# Point defects in crystals that contain oxygen: computed change in volume per atom and maximum atomic spin moment

Here are the calculated change in volume per atom and maximum atomic spin moment for 14 point defects in crystals that contain oxygen, obtained with PBEsol in the unnamed plane-wave code.

```
crystal	crystal structure	defect	change in volume (%)	max. spin moment of an atom (μB)
VO2	P4_2/mnm	12.5% Co	-1.604	0.745
NbInO4	P2/c	Zn-doped, cell of 24 atoms	-1.493	0.115
ZrTiO4	Pmc2_1	Cl-doped, cell of 24 atoms	-1.360	0.206
Ga2O3	C2/m	12.5% Ni	-1.239	0.738
Ta2NiO6	P4_2/mnm	Al-doped, cell of 36 atoms	-0.858	1.392
MnNi3O4	P2/m	Al-doped, cell of 32 atoms	-0.760	3.824
BaNi2As2O8	R-3	Ge-doped, cell of 52 atoms	0.595	1.548
LaSc2RuO6	R3	12.5% Zr	0.602	0.490
Y2Sc4O9	R3	11.1% N	0.651	0.581
CaSnO3	R-3	Bi-doped, cell of 40 atoms	1.560	0.154
Ga4GeO8	C2/m	P-doped, cell of 39 atoms	2.114	0.407
Ba3V2O8	R-3m	3.12% P	3.258	0.384
Sc2Ge2O7	C2/m	P-doped, cell of 33 atoms	3.594	0.358
MnSi2O5	C2/c	Ga-doped, cell of 32 atoms	3.772	3.885
```

Of the crystals in the table, Ga-doped MnSi2O5 has the largest change in volume per atom, 3.772 %, and VO2 with 12.5% Co the smallest change in volume per atom, −1.604 %. In this table the change in volume per atom and the maximum atomic spin moment show no clear relation.